## Point defects in crystals that contain tungsten: defect formation energy, maximum shift of a host atom, outward shift of the neighbours and gap between filled and empty levels

The following table gives calculated values of defect formation energy, maximum shift of a host atom, outward shift of the neighbours and gap between filled and empty levels for 12 point defects in crystals that contain tungsten. All values were obtained with PBE+D3(BJ) in VASP.

| crystal | crystal structure | defect | defect formation energy (eV) | max. shift of a host atom (Å) | mean outward shift of neighbours (Å) | gap between filled and empty levels (eV) |
|---|---|---|---|---|---|---|
| WMoTeS3 | P3m1 | Mo-on-W antisite, cell of 24 atoms | −0.4 | 0.0 | −0.004 | 0.3 |
| W2SeS3 | P3m1 | Se-on-S antisite (site 2 of 3), cell of 24 atoms | 0.6 | 0.0 | 0.025 | 0.8 |
| WMoSe4 | Pmma | Mo-on-W antisite, cell of 24 atoms | −0.4 | 0.0 | −0.003 | 0.8 |
| W3MoSe6S2 | Pm | Mo-on-W antisite (site 2 of 3), cell of 24 atoms | −0.4 | 0.0 | −0.003 | 0.8 |
| WSe2 | P6_3/mmc | Se vacancy, −4.5% biaxial strain in the (0001) plane, cell of 23 atoms | 2.4 | 0.1 | −0.070 | 0.6 |
| W3MoTe4S4 | P3m1 | W vacancy (site 2 of 3), cell of 35 atoms | 3.5 | 0.2 | 0.005 | 0.0 |
| W4TeSe7 | Pm | Te-on-Se antisite (site 7 of 7), cell of 24 atoms | 0.8 | 0.1 | 0.044 | 0.7 |
| W2Se3S | P3m1 | Se-on-W antisite (next to 6 Se), cell of 24 atoms | 5.0 | 0.2 | 0.083 | 0.0 |
| WMoTe2S2 | P-6m2 | Mo-on-W antisite, cell of 24 atoms | −0.2 | 0.0 | 0.003 | 0.0 |
| W2Mo2TeSe7 | Pm | Se-on-W antisite (next to 5 Se and 1 Te), cell of 24 atoms | 4.4 | 0.2 | 0.116 | 0.0 |
| WMoTe4 | P-6m2 | Te-on-W antisite, cell of 24 atoms | 2.7 | 0.6 | 0.247 | 0.0 |
| W4SeS7 | Cm | S vacancy (site 5 of 7), cell of 23 atoms | 3.4 | 0.1 | −0.045 | 0.6 |

The maximum shift of a host atom and the defect formation energy rise together in most cases, though not in every pair of crystals. The Te-on-W antisite in WMoTe4 departs from this trend. Its maximum shift of a host atom is larger than that of the W vacancy in W3MoTe4S4 (0.6 Å against 0.2 Å), yet its defect formation energy is lower (2.7 eV against 3.5 eV).

These defects are neutral. In each case the energy is for atoms exchanged with the pure elements.